**Results for crystals of three elements: formation energies**

The following table summarises formation energies for 18 crystals of three elements. The values were computed in VASP 6.6.1 at the PBEsol level. The column of mean atomic mass is derived from the chemical formula alone.

```
crystal            formation energy (eV/atom)  mean atomic mass (u)
YIn3C3 (P6_3/mmc)                       0.467                    67
SiSnC2 (R3m)                            0.393                    43
Si21GeSn2 (Cm)                          0.062                    37
TaSi2B (P3m1)                           0.040                    62
Ti2ZnAg (P4/mmm)                       −0.076                    67
Zn3CdP8 (C222)                         −0.153                    46
ZrRu2N3 (I4/mmm)                       −0.274                    56
Hg2AsF (R3m)                           −0.373                   124
CaMnSi (P4/nmm)                        −0.382                    41
Y3GaC (Pm-3m)                          −0.519                    70
CaLaSn6 (P4/mmm)                       −0.560                   111
Mg2BiCl (R3m)                          −0.578                    73
CeGa2Ir2 (I4/mmm)                      −0.650                   133
TaSN (C2/m)                            −0.834                    76
Hf4TiC5 (C2/m)                         −0.979                    82
Zn2GeO4 (Cmmm)                         −1.555                    38
KHF2 (R-3m)                            −2.334                    20
ZrHfO4 (C2/m)                          −3.570                    56
```

The mean atomic mass and the formation energy do not appear to be related in any clear way here. If the table is divided, the 4 crystals that contain silicon give a mean formation energy of 0.028 eV/atom, and the others give −0.856 eV/atom. The formation energy is highest for YIn3C3, with 0.467 eV/atom, and lowest for ZrHfO4, with −3.570 eV/atom.